## Density of states near the Fermi level, maximum atomic spin moment and degree of spin polarisation near the Fermi level of crystals that contain ruthenium

Calculations with r2SCAN+rVV10 in the unnamed code were performed for 9 crystals that contain ruthenium, and the resulting density of states near the Fermi level, maximum atomic spin moment and degree of spin polarisation near the Fermi level are collected in the table below. The crystal structures had been relaxed with PBE before these calculations.

| crystal | DOS within 0.2 eV of the Fermi level (states/eV per atom) | max. spin moment of an atom (μB) | degree of spin polarisation (%) |
|---|---|---|---|
| SrCaRu2O6 (I-42m) | 0.28 | 1.1 | 96 |
| SrRu2PbO6 (I-42m) | 0.28 | 1.1 | 79 |
| BaSrRu2O6 (I-42m) | 0.26 | 1.2 | 76 |
| Co3RuSi4 (R3) | 0.41 | 0.5 | 50 |
| Ru4SiGe (P-6m2) | 0.87 | 1.1 | 48 |
| Ni3Ru (R-3m) | 1.41 | 0.9 | 33 |
| Fe3RuN (C2) | 0.72 | 2.7 | 29 |
| Mn3RuN (C2) | 0.81 | 2.8 | 12 |
| CuAuPtRu (Pmm2) | 0.83 | 1.2 | 3 |

SrCaRu2O6 is found to have the highest degree of spin polarisation near the Fermi level in the table (96 %), while CuAuPtRu has the lowest (3 %). Crystals with a higher degree of spin polarisation near the Fermi level mostly have a lower density of states near the Fermi level. This does not hold for Ru4SiGe and Fe3RuN. The degree of spin polarisation near the Fermi level of Ru4SiGe is higher (48 % against 29 %), but its density of states near the Fermi level is higher (0.87 states/eV per atom against 0.72 states/eV per atom).